This section reports calculated maximum gap near the Fermi level and maximum atomic spin moment for 6 point defects in crystals that contain tellurium. All values were obtained with PBEsol as implemented in SIESTA 5.4.2. The crystal structures used in these calculations had previously been relaxed with PBE.

| crystal | crystal structure | defect | max. gap near the Fermi level (eV) | max. spin moment of an atom (μB) |
|---|---|---|---|---|
| Ga2CdTe4 | I-4 | Ga vacancy (site 2 of 2), cell of 34 atoms | 0.46 | 0.2 |
| WTe2 | – | 8.33% In, sheet | 0.26 | 0.1 |
| Zn4TeSe3 | P-43m | In-doped, cell of 32 atoms | 0.64 | 0.3 |
| Mg3MnTe4 | P-4m2 | Cu-doped, cell of 32 atoms | 1.24 | 4.5 |
| MgMnTe2 | P-4m2 | Fe-doped, cell of 32 atoms | 1.05 | 4.3 |
| CrGeTe3 | – | Fe-doped, sheet, cell of 30 atoms | 0.27 | 3.3 |

As a rule, the crystals whose maximum atomic spin moment is larger are also those whose maximum gap near the Fermi level is larger. The tendency is not without exceptions. The tendency does not hold for Fe-doped CrGeTe3 and the Ga vacancy in Ga2CdTe4: with 3.3 μB the maximum atomic spin moment of Fe-doped CrGeTe3 is larger than the 0.2 μB of the Ga vacancy in Ga2CdTe4, while the maximum gap near the Fermi level of Fe-doped CrGeTe3, 0.27 eV, is smaller than that of the Ga vacancy in Ga2CdTe4, 0.46 eV. Of the crystals in the table, Cu-doped Mg3MnTe4 has the largest maximum gap near the Fermi level at 1.24 eV, and WTe2 with 8.33% In the smallest at 0.26 eV.